Elastic constant C11 and elastic constant C12 of crystals that contain gallium

The table lists the elastic constant C11 and elastic constant C12 of 9 crystals that contain gallium, calculated with MACE-MPA-0 in MACE.

| crystal | structure | C11 (GPa) | C12 (GPa) |
|---|---|---|---|
| Sc2AlGaSe6 | R3 | 94 | 34.63 |
| Ga2Au | antifluorite | 79 | 61.42 |
| MgTi2Ga | I-4m2 | 117 | 107.02 |
| Ga4CdCuO8 | F-43m | 186 | 126.77 |
| GaAlN2 | R-3m | 456 | 130.52 |
| Gd2AlGaO6 | R3 | 259 | 137.77 |
| LaAl2GaO6 | R3 | 326 | 141.64 |
| MgGa6Ir6 | P6/mmm | 255 | 142.54 |
| GaInFe2O6 | P-3m1 | 214 | 154.69 |

Crystals with a higher elastic constant C11 tend to have a higher elastic constant C12. Comparing GaAlN2 with GaInFe2O6 gives a counterexample. The elastic constant C11 of GaAlN2 (456 GPa) exceeds that of GaInFe2O6 (214 GPa), while the elastic constant C12 of GaAlN2 (130.52 GPa) is lower than that of GaInFe2O6 (154.69 GPa). The lowest elastic constant C12 in the table is that of Sc2AlGaSe6 (34.63 GPa), and the highest elastic constant C12 is that of GaInFe2O6 (154.69 GPa). The 4 crystals that contain oxygen have a mean elastic constant C12 of 140.22 GPa, the others one of 95.23 GPa.